# Computed density, density of states near the Fermi level and volume per atom across crystals that contain nickel

Below you'll find density, density of states near the Fermi level and volume per atom of 13 crystals that contain nickel, as calculated with optPBE-vdW in VASP 6.6.1. Keep in mind that the mean atomic mass is simply worked out from the formula.

| crystal | structure | mean atomic mass (u) | density (g/cm³) | DOS within 0.2 eV of the Fermi level (states/eV per atom) | volume per atom (Å³) |
|---|---|---|---|---|---|
| CaCoNiGe2 | I-4m2 | 60.6 | 6.003 | 0.624 | 16.76 |
| Ti6AlNi | Pm-3 | 46.6 | 4.873 | 1.444 | 15.88 |
| CaCoNiSi2 | I-4m2 | 42.8 | 4.624 | 0.768 | 15.36 |
| NiGe | P6/mmm | 65.7 | 7.455 | 0.706 | 14.63 |
| TiNiSiGe | Pmn2_1 | 51.8 | 6.037 | 0.374 | 14.25 |
| NiGe | Pnma | 65.7 | 7.823 | 0.338 | 13.94 |
| NiSi2 | fluorite | 38.3 | 4.644 | 0.306 | 13.69 |
| Al3NiIrRu | P3m1 | 72.2 | 9.038 | 0.477 | 13.26 |
| Ni3Sn | P6_3/mmc | 73.7 | 9.306 | 0.642 | 13.15 |
| Al3NiCuRu | P3m1 | 50.7 | 6.419 | 0.525 | 13.12 |
| Ni3Pt | Cu3Au type | 92.8 | 12.478 | 1.677 | 12.35 |
| NiCu2 | I4/mmm | 61.9 | 8.803 | 0.689 | 11.68 |
| FeNi | P4/mmm | 57.3 | 8.350 | 0.645 | 11.39 |

Crystals with a larger volume per atom mostly have a lower density, though not in every case. An exception shows up with NiGe (P6/mmm), whose volume per atom of 14.63 Å³ is larger than that of NiSi2 (13.69 Å³). Its density, 7.455 g/cm³, is nonetheless higher than the 4.644 g/cm³ of NiSi2.

Density is mean atomic mass over volume per atom. For NiGe (P6/mmm) the mass is 65.7 u, for NiSi2 it is 38.3 u, and this gap is large enough that NiGe (P6/mmm) is the denser crystal despite its larger volume per atom. Another case that goes against the trend is Ni3Sn versus FeNi. Ni3Sn has the larger volume per atom (13.15 Å³ against 11.39 Å³), yet its density of 9.306 g/cm³ is higher than the 8.350 g/cm³ of FeNi. Heavier atoms are the whole story here. Ni3Sn averages 73.7 u per atom and FeNi only 57.3 u, so dividing by the volume per atom still leaves Ni3Sn denser, even with its larger volume. For FeNi the volume per atom is 11.39 Å³, the smallest in the set, whereas CaCoNiGe2 reaches 16.76 Å³, the largest. Splitting the table, the 4 crystals that contain germanium average 14.89 Å³ in volume per atom, and the others 13.32 Å³.